For 8 crystals that contain cobalt, the mean nearest-neighbour distance and density given below were computed with VASP at the OFR2 level. The mean atomic mass is not a computed quantity but follows directly from the chemical formula.

| crystal | structure | mean nearest-neighbour distance (Å) | mean atomic mass (u) | density (g/cm³) |
|---|---|---|---|---|
| AlCo2Si2 | P-3m1 | 2.271 | 40 | 5.6 |
| CoNiRuSi6 | P3m1 | 2.313 | 43 | 5.3 |
| CoSi | P2_13 | 2.295 | 44 | 6.9 |
| LiCoNiGe | F-43m | 2.408 | 49 | 7.6 |
| Fe2Co5Ni2Si | P4/mmm | 2.379 | 55 | 9.1 |
| AlCo2Ge2 | P-3m1 | 2.370 | 58 | 7.3 |
| Nb4Co4SiGe3 | P-43m | 2.429 | 71 | 7.9 |
| CoPtO2 | R-3m | 1.916 | 72 | 11.7 |

In general, the density is higher where the mean atomic mass is higher, although the relation is not strict. This tendency is not without exceptions. Although CoNiRuSi6 has the higher mean atomic mass (43 u against 40 u for AlCo2Si2), its density of 5.3 g/cm³ is lower than that of AlCo2Si2, 5.6 g/cm³. The atoms of CoNiRuSi6 are heavier on average than those of AlCo2Si2, yet CoNiRuSi6 is less dense. The explanation lies in the space they occupy, since the volume per atom of 13.4 Å³ for CoNiRuSi6 exceeds the 12.0 Å³ of AlCo2Si2. Of all entries, CoPtO2 shows the highest density, 11.7 g/cm³, whereas the density of CoNiRuSi6, 5.3 g/cm³, is the lowest. Nb4Co4SiGe3 and CoPtO2 are almost identical in mean atomic mass, with 71 u and 72 u, but differ markedly in density: 7.9 g/cm³ against 11.7 g/cm³.